Surface energy, mean nearest-neighbour distance and band gap of films that contain selenium

The table lists the surface energy, mean nearest-neighbour distance and band gap of 6 films that contain selenium, calculated with PBEsol in VASP 6.6.1.

```
crystal          crystal structure    film  surface energy (J/m²)  mean nearest-neighbour distance (Å)  band gap (eV)
CdSe(110)              zinc blende   4.3 Å                   0.29                                2.564          1.885
SnPbTeSe(100)               P4/nmm   4.4 Å                   0.26                                2.876          1.016
CoPtSeO(11-20)                 R3m   4.6 Å                   0.83                                1.995          0.000
ZnCd2SeS2(100)               I-4m2   4.1 Å                   0.34                                2.373          1.962
Mg3TeSeS(11-20)               P3m1   8.5 Å                   0.41                                2.499          2.309
CoSe(10-10)              NiAs type  12.3 Å                   0.65                                2.362          0.000
```

In general, where the mean nearest-neighbour distance is larger, the surface energy is lower. One exception is Mg3TeSeS(11-20) compared with ZnCd2SeS2(100). Its mean nearest-neighbour distance is larger (2.499 Å against 2.373 Å), while its surface energy is higher (0.41 J/m² against 0.34 J/m²). The surface energy ranges from 0.26 J/m² for SnPbTeSe(100) up to 0.83 J/m² for CoPtSeO(11-20).